### Computed values for crystals that contain sodium: band gap and mean nearest-neighbour distance

The following data cover 8 crystals that contain sodium. Their band gap and mean nearest-neighbour distance were calculated with PW91, using ABINIT. Mean atomic masses are taken from the formulae and do not come from the calculations.

| crystal | mean atomic mass (u) | band gap (eV) | mean nearest-neighbour distance (Å) |
|---|---|---|---|
| Na6BiP (R-3m) | 47 | 0.0 | 3.0649 |
| Na3SI (R3m) | 46 | 2.5 | 2.8714 |
| Na3SI (Pm-3m) | 46 | 2.5 | 2.8867 |
| NaCuCl2 (P4/mmm) | 39 | 0.3 | 2.6829 |
| NaH (rock salt) | 12 | 3.8 | 2.4275 |
| Na3LiH4 (Pm-3m) | 10 | 3.6 | 2.3487 |
| NaLiH2 (P4/mmm) | 8 | 3.8 | 2.2519 |
| NaLi3H4 (Pm-3m) | 6 | 3.5 | 2.1491 |

The largest mean nearest-neighbour distance in the table belongs to Na6BiP, at 3.0649 Å, and the smallest to NaLi3H4, at 2.1491 Å. Crystals with a higher mean atomic mass tend to have a larger mean nearest-neighbour distance as well.